## Computed lattice parameter a and density across crystals with the cubic Laves structure

For 9 crystals with the cubic Laves structure, the table gives lattice parameter a and density. The values come from CHGNet 0.3.0 calculations that I run in the chgnet package. The mean atomic mass is not a calculated result. It follows from the formula alone.

```
crystal,mean atomic mass (u),a (Å),density (g/cm³)
CaAl2,31.3,8.009,2.43
ScAl2,33.0,7.574,3.02
TiCo2,55.2,6.638,7.53
YFe2,66.9,7.285,6.89
DyAl2,72.2,7.866,5.91
YRh2,98.2,7.573,9.01
HfZn2,103.1,7.358,10.31
HfCd2,134.4,7.973,10.57
YPt2,159.7,7.705,13.91
```

The lattice parameter a ranges from 6.638 Å for TiCo2 up to 8.009 Å for CaAl2. The lattice parameter a tells you little about the density here. The two show no clear link in this table. CaAl2 has a density of 2.43 g/cm³ and HfCd2 one of 10.57 g/cm³, although their lattice parameter a is almost the same (8.009 Å and 7.973 Å).